## Calculated band gaps for crystals that contain oxygen

Calculations with HSE06@PBE in GPAW 26.7.0 were carried out for 10 crystals that contain oxygen. The table lists the resulting band gaps. All calculations used structures previously relaxed at the PBE level. Unlike the other columns, the mean atomic mass came directly from the composition.

```
crystal             mean atomic mass (u)  band gap (eV)
CdSn3O4 (Cm)                        66.6            1.3
Cd2ClOF (Cmme)                      59.1            2.3
W3MoO12 (Pmm2)                      52.5            2.0
Rh2O3 (R-3c)                        50.8            2.0
WMoO6 (P4/n)                        47.0            2.2
LaLuAl2O6 (Imm2)                    46.4            6.5
MgIn2O4 (spinel)                    45.4            3.3
NbAsO4 (Pmn2_1)                     38.6            4.3
CdSiO3 (R-3c)                       37.7            4.1
CaZrAl2O6 (P4/mmm)                  28.1            3.6
```

In most cases, the crystals with the higher mean atomic mass showed the smaller band gap. LaLuAl2O6 and CaZrAl2O6 went against this trend. LaLuAl2O6 had the higher mean atomic mass of the two (46.4 u against 28.1 u), yet its band gap was larger: 6.5 eV against 3.6 eV. Of all entries, LaLuAl2O6 had the largest band gap (6.5 eV) and CdSn3O4 the smallest (1.3 eV).